**Density of states near the Fermi level and mean nearest-neighbour distance for a set of films that contain vanadium**

For 9 films that contain vanadium, the density of states near the Fermi level and mean nearest-neighbour distance were calculated with PBE using VASP 6.6.1. The results are collected in the following table.

```
crystal       crystal structure    film  DOS within 0.2 eV of the Fermi level (states/eV per atom)  mean nearest-neighbour distance (Å)
TiVO4(100)              P-42_1m   4.6 Å                                                      0.355                                1.809
VO2(100)               P4_2/mnm  11.5 Å                                                      0.456                                1.859
Ta2VC3(110)              I4/mmm   4.4 Å                                                      0.461                                2.097
VFeCoSi(110)              F-43m   6.0 Å                                                      0.820                                2.373
VNiPd(110)                 Imm2   4.3 Å                                                      1.023                                2.406
VPt2(001)                  Immm   8.4 Å                                                      1.297                                2.687
V2Cl(001)                  C222  23.0 Å                                                      1.352                                2.394
VCoSi(010)                 Pnma   5.3 Å                                                      1.494                                2.295
TaV(100)                 P2_1/m   8.3 Å                                                      1.631                                2.610
```

- VPt2(001) shows the largest mean nearest-neighbour distance, 2.687 Å, whereas TiVO4(100) shows the smallest, 1.809 Å.
- On the whole, the mean nearest-neighbour distance is larger where the density of states near the Fermi level is higher, though the tendency is not strict.
- Comparing VCoSi(010) with VNiPd(110) gives a counterexample. The density of states near the Fermi level is higher for VCoSi(010) (1.494 states/eV per atom against 1.023 states/eV per atom), while the mean nearest-neighbour distance is smaller (2.295 Å against 2.406 Å).